For 9 crystals that contain oxygen, the band gap and net spin moment per atom listed here were calculated with PBEsol+U, using VASP 6.6.1. The structures used here had been relaxed beforehand with PBEsol. Mean atomic masses are taken from the formula rather than from the calculations.

| crystal | band gap (eV) | net moment per atom (μB) | mean atomic mass (u) |
|---|---|---|---|
| TiNbO4 (I-4m2) | 0.00 | 0.12 | 34 |
| TiRuO4 (Cmmm) | 0.00 | 0.18 | 35 |
| NaEuHfWO6 (F-43m) | 0.00 | 0.70 | 63 |
| CrAgO2 (C2/m) | 1.70 | 0.00 | 48 |
| NbVO4 (Pmma) | 0.27 | 0.33 | 35 |
| TiVO4 (I-4m2) | 0.00 | 0.17 | 27 |
| NaCrO2 (C2/m) | 2.73 | 0.00 | 27 |
| Pr2TiZnO6 (Fm-3m) | 0.00 | 0.40 | 49 |
| Li2Cu2TeO6 (C2/m) | 2.46 | 0.00 | 33 |

Crystals with a larger net spin moment per atom mostly have a smaller band gap. For NbVO4, the net spin moment per atom of 0.33 μB exceeds the 0.12 μB of TiNbO4, yet its band gap is larger, 0.27 eV against 0.00 eV, contrary to the trend.